Single layers that contain chlorine: net spin moment per atom, work function and mean nearest-neighbour distance

Here we report the net spin moment per atom, work function and mean nearest-neighbour distance for 8 single layers that contain chlorine, all calculated with PBEsol using VASP 6.6.1.

```
crystal     net moment per atom (μB)  work function (eV)  mean nearest-neighbour distance (Å)
MgCuCl4                         0.17                 6.5                                 2.36
TiFeCl6                         0.50                 5.7                                 2.36
CoCl2                           1.00                 6.0                                 2.38
TiCl3                           0.25                 5.1                                 2.40
MgFeBr3Cl                       0.67                 5.2                                 2.54
MgFeI2BrCl                      0.67                 5.0                                 2.61
MgFeI3Cl                        0.67                 5.0                                 2.65
LaNdCl4                         0.69                 3.9                                 2.95
```

As a rule, though not without exceptions, the work function is smaller where the mean nearest-neighbour distance is larger. The tendency does not hold for CoCl2 and TiFeCl6. Although CoCl2 has a larger mean nearest-neighbour distance (2.38 Å, against 2.36 Å for TiFeCl6), its work function of 6.0 eV is larger than the 5.7 eV of TiFeCl6.